## Calculated volume per atom and formation energy of crystals of space group Pmma that contain cobalt

The table lists the volume per atom and formation energy of 11 crystals of space group Pmma that contain cobalt, which I calculated with PBE in VASP.

```
crystal      volume per atom (Å³)  formation energy (eV/atom)
Zn5Co7B3                     10.4                       -0.17
Fe3Co2Rh                     12.2                       -0.04
CaSmCo3As2                   17.5                       -0.53
Mn5CoRh6C3                   12.3                        0.16
PrAl4Co                      17.9                       -0.51
Ca2Co2NiGe2                  18.1                       -0.37
HoZn4Co                      16.5                       -0.24
MnCo2Ni                      11.0                        0.03
TaMn2Co2Ir                   13.2                       -0.08
Ca2CoNi2Ge2                  18.1                       -0.44
PrMn2Al2Co                   17.9                       -0.13
```

Most crystals with a larger volume per atom have a lower formation energy. Compared with Zn5Co7B3, Mn5CoRh6C3 has a larger volume per atom (12.3 Å³ against 10.4 Å³) and still a formation energy that is higher (0.16 eV/atom against -0.17 eV/atom). The 3 crystals that contain calcium have a mean formation energy of -0.45 eV/atom, the others one of -0.12 eV/atom.